For 17 crystals of space group Pmm2 that contain cobalt I ran PET-OMat-S calculations in UPET 0.3.1 to get the formation energy and volume per atom. The values are in the table. The mean atomic mass is not a result of the calculations. It follows from the formula.

```
crystal       mean atomic mass (u)  formation energy (eV/atom)  volume per atom (Å³)
In2Co3Pd3Bi2                 114.4                      0.0662                 18.70
FeCoNi3Pt3                   109.5                     −0.1240                 12.93
Fe3CoNi4Pt4                  103.5                     −0.1562                 12.83
In2Co3Cu3Bi2                 101.5                      0.2702                 17.71
CoPtSi2                       77.5                     −0.4863                 13.07
Fe2CoNi4Pt                    75.1                     −0.1150                 11.71
Mn2CoNi4Pt                    74.8                     −0.1443                 11.90
Co4Ni2Cu5Pt                   72.2                      0.0662                 11.73
CoNi2Pd                       70.7                      0.0667                 12.10
MnCoCu5Pd                     67.3                      0.0316                 12.40
MnCo2Ni4Pd                    64.2                      0.0002                 11.62
CoCu3                         62.4                      0.1336                 11.58
Fe3CoNi7Pd                    62.0                     −0.0651                 11.41
CoCu                          61.2                      0.1357                 11.34
FeCo3                         58.2                      0.0278                 10.72
Co7PdSi4                      52.6                     −0.3662                 11.34
Al5CoNi2Ru                    45.8                     −0.2254                 15.05
```

Crystals with a higher mean atomic mass mostly have a larger volume per atom as well, though not in every case. Compare Fe2CoNi4Pt and Al5CoNi2Ru. The mean atomic mass of Fe2CoNi4Pt is higher (75.1 u against 45.8 u), and still its volume per atom is smaller (11.71 Å³ against 15.05 Å³). The volume per atom of In2Co3Pd3Bi2, 18.70 Å³, is the largest volume per atom here, while that of FeCo3, 10.72 Å³, is the smallest volume per atom. Fe3CoNi4Pt4 and In2Co3Cu3Bi2 have nearly the same mean atomic mass (103.5 u and 101.5 u), but clearly different volumes per atom (12.83 Å³ and 17.71 Å³).